Calculated density and density of states near the Fermi level for crystals that contain ruthenium

Below are density and density of states near the Fermi level of 13 crystals that contain ruthenium. We calculated them with the unnamed code at the r2SCAN level.

| crystal | density (g/cm³) | DOS within 0.2 eV of the Fermi level (states/eV per atom) |
|---|---|---|
| Ta2PtRu (I4/mmm) | 17.2 | 0.6 |
| PtRhRu2 (P4mm) | 14.8 | 1.1 |
| Cu2Ru (CdI2 type) | 10.2 | 0.8 |
| AlRu2Mo3 (P4/mmm) | 9.7 | 0.7 |
| Ti2NbRu4Mo (Pmmm) | 9.7 | 0.8 |
| Al2Ru3Mo3 (R32) | 9.2 | 0.7 |
| MnAlRu2 (Heusler) | 9.0 | 0.4 |
| TiPtRuSi2 (I-4m2) | 8.8 | 0.5 |
| Al3Cu2Ru (P4/mmm) | 6.5 | 0.2 |
| Al3Ru2 (P-3m1) | 6.1 | 0.3 |
| Ba2LiRuO6 (Fm-3m) | 6.1 | 0.6 |
| TiAl6Ru3 (Amm2) | 6.0 | 0.3 |
| RuMoSi4 (P4/mmm) | 5.7 | 0.3 |

The density of states near the Fermi level ranges from 0.2 states/eV per atom for Al3Cu2Ru to 1.1 states/eV per atom for PtRhRu2. Where the density is higher, the density of states near the Fermi level is usually higher too. Compare Ta2PtRu (density 17.2 g/cm³, density of states near the Fermi level 0.6 states/eV per atom) with Ti2NbRu4Mo (density 9.7 g/cm³, density of states near the Fermi level 0.8 states/eV per atom). Here the crystal with the higher density has the lower density of states near the Fermi level. Another exception is MnAlRu2 compared with Ba2LiRuO6. The higher density belongs to MnAlRu2, with 9.0 g/cm³ versus 6.1 g/cm³ for Ba2LiRuO6. The density of states near the Fermi level of MnAlRu2 is still lower, at 0.4 states/eV per atom versus 0.6 states/eV per atom for Ba2LiRuO6.